Below are 7 crystals of space group R3m. For each, the mean nearest-neighbour distance and formation energy are given. The values come from r2SCAN calculations in VASP.

```
crystal	mean nearest-neighbour distance (Å)	formation energy (eV/atom)
SiGe3	2.417	0.014
CdSnAsP	2.533	-0.137
ZnInBiTe	2.756	-0.252
Ga3In2N5	1.995	-0.370
Al4Ga3P7	2.365	-0.648
Sc5B2N7	1.876	-1.171
Hf3VC2N2	2.197	-1.403
```

ZnInBiTe has the largest mean nearest-neighbour distance in the table, 2.756 Å. Sc5B2N7 has the smallest mean nearest-neighbour distance, 1.876 Å. The mean nearest-neighbour distance and the formation energy tend to rise together. A larger mean nearest-neighbour distance usually comes with a higher formation energy. Compare ZnInBiTe and SiGe3. The mean nearest-neighbour distance of ZnInBiTe is larger: 2.756 Å against 2.417 Å. But its formation energy is lower: −0.252 eV/atom against 0.014 eV/atom.